**Calculated Debye temperature and volume per atom of crystals that contain aluminium**

The Debye temperature and volume per atom given here for 13 crystals that contain aluminium come from SevenNet-0 calculations in SevenNet.

```
crystal         structure  elastic Debye temperature (K)  volume per atom (Å³)
MgAl4CdO8           F-43m                            608                10.310
Al2RuBiO6              R3                            437                10.526
Al3InO6                Cm                            584                10.875
ScAlInN3             P3m1                            523                11.082
YScAl2In2N6          P3m1                            498                11.622
CaAl2SnO6             R-3                            544                12.716
Ba2NbAlO6           Fm-3m                            506                13.175
Al3AsN2              P3m1                            468                13.519
Al2CuIr              P3m1                            270                14.414
AlInCu       half-Heusler                            202                18.911
AlAuSe2          P6_3/mmc                            192                24.028
AlInAsP              P3m1                            289                24.809
Al2Ga3InSb6          P3m1                            186                31.197
```

As a rule, the volume per atom is smaller where the Debye temperature is higher. CaAl2SnO6 and Al2RuBiO6 run against the tendency. CaAl2SnO6 has the higher Debye temperature, 544 K against 437 K, yet the larger volume per atom, 12.716 Å³ against 10.526 Å³. Averaged over the 5 crystals that contain oxygen, the Debye temperature is 536 K. Over the others it is 328 K. MgAl4CdO8 has the highest Debye temperature in the table (608 K), Al2Ga3InSb6 the lowest Debye temperature (186 K).